### Table of electron affinity, band gap and ionisation energy for films that contain magnesium

Here you will find 10 films that contain magnesium, each with its electron affinity, band gap and ionisation energy as calculated in VASP at the PBE level.

```
crystal	crystal structure	film	electron affinity (eV)	band gap (eV)	ionisation energy (eV)
MgZnF4(010)	Cmmm	13.5 Å	4.2	3.9	8.1
MgC2(001)	I4/mmm	8.4 Å	4.1	2.7	6.8
Mg4Te3Se(11-20)	P3m1	9.0 Å	3.3	2.6	5.9
Mg2ZnO3(100)	C2/m	19.2 Å	2.7	2.5	5.2
MgZn4Se4S(11-20)	R3m	4.0 Å	3.4	2.4	5.9
MgSnO3(11-20)	R-3	5.3 Å	4.8	2.0	6.8
MgZn5O6(10-10)	P31m	4.9 Å	4.3	1.9	6.1
Mg2CdO3(010)	Immm	6.7 Å	3.3	1.8	5.0
MgTe(10-10)	NiAs type	18.3 Å	4.5	1.1	5.6
Mg2Ge(111)	antifluorite	11.1 Å	2.8	0.5	3.3
```

The electron affinity ranges from 2.7 eV for Mg2ZnO3(100) up to 4.8 eV for MgSnO3(11-20). A higher ionisation energy tends to come with a larger electron affinity in this table. It does not hold for MgC2(001) and MgTe(10-10). Here the crystal with the higher ionisation energy, MgC2(001) (6.8 eV against 5.6 eV), is also the one whose electron affinity is smaller (4.1 eV against 4.5 eV).